### Calculated density and mean nearest-neighbour distance of crystals of space group Pmmm that contain ruthenium

For 9 crystals of space group Pmmm that contain ruthenium, the density and mean nearest-neighbour distance were calculated with PET-MAD-S 1.6 using UPET 0.3.1, and the results are collected in the table below. The mean atomic mass is derived from the formula alone and is included for reference.

<table>
<tr><th>crystal</th><th>density (g/cm³)</th><th>mean atomic mass (u)</th><th>mean nearest-neighbour distance (Å)</th></tr>
<tr><td>Ru3WO8</td><td>8.0</td><td>51.3</td><td>1.95</td></tr>
<tr><td>Al3NiRu2</td><td>7.4</td><td>57.0</td><td>2.52</td></tr>
<tr><td>Sc2Cu3Ru3C2</td><td>7.8</td><td>60.8</td><td>2.14</td></tr>
<tr><td>ZrHf2RuN4</td><td>11.1</td><td>75.7</td><td>2.21</td></tr>
<tr><td>Ti2NbRu4Mo</td><td>9.6</td><td>86.1</td><td>2.66</td></tr>
<tr><td>Ti2TaNbRu4</td><td>10.5</td><td>96.7</td><td>2.69</td></tr>
<tr><td>Ti2NbRu4W</td><td>10.8</td><td>97.1</td><td>2.66</td></tr>
<tr><td>Ru3Mo</td><td>11.7</td><td>99.8</td><td>2.68</td></tr>
<tr><td>PtRu3</td><td>14.8</td><td>124.6</td><td>2.63</td></tr>
</table>

In terms of mean nearest-neighbour distance, the extremes are Ti2TaNbRu4 (2.69 Å) and Ru3WO8 (1.95 Å). Crystals with a larger mean nearest-neighbour distance generally have a higher mean atomic mass as well, although the trend is not without exceptions. For Ti2TaNbRu4 and PtRu3 the pattern is reversed: Ti2TaNbRu4 has the larger mean nearest-neighbour distance (2.69 Å vs 2.63 Å) but the lower mean atomic mass (96.7 u vs 124.6 u).